# Calculated density, mean nearest-neighbour distance and band gap of crystals with the rock-salt structure

This table contains 10 crystals with the rock-salt structure. Their density, mean nearest-neighbour distance and band gap were computed in VASP 6.6.1 with PBE+D3. It should be kept in mind that the mean atomic mass is given by the formula alone.

| crystal | density (g/cm³) | mean atomic mass (u) | mean nearest-neighbour distance (Å) | band gap (eV) |
|---|---|---|---|---|
| LiF | 2.704 | 13 | 1.9969 | 9.3 |
| BP | 3.517 | 21 | 2.1447 | 0.0 |
| NaF | 2.800 | 21 | 2.3176 | 6.3 |
| InN | 8.365 | 64 | 2.3384 | 0.0 |
| KF | 2.474 | 29 | 2.6915 | 6.1 |
| AgCl | 5.654 | 72 | 2.7610 | 0.9 |
| LaS | 5.739 | 85 | 2.9136 | 0.0 |
| CsH | 3.461 | 67 | 3.1790 | 2.3 |
| LaTe | 6.653 | 133 | 3.2159 | 0.0 |
| LaSb | 6.314 | 130 | 3.2483 | 0.0 |

Of all entries, InN has the highest density, at 8.365 g/cm³, while KF has the lowest, at 2.474 g/cm³. Crystals with a larger band gap tend to have a lower density. This tendency is not followed by LiF and KF. Although LiF has the larger band gap (9.3 eV, compared with 6.1 eV for KF), its density of 2.704 g/cm³ is higher than the 2.474 g/cm³ of KF. The density does not change in one direction along the series LiF 2.704 g/cm³, NaF 2.800 g/cm³, KF 2.474 g/cm³, in which a single element is replaced by the next one down its group. Averaged over the 3 crystals that contain fluorine, the density is 2.659 g/cm³, while the remaining crystals average 5.672 g/cm³.

With PBE+D3, band gaps are usually obtained that are smaller than the measured values.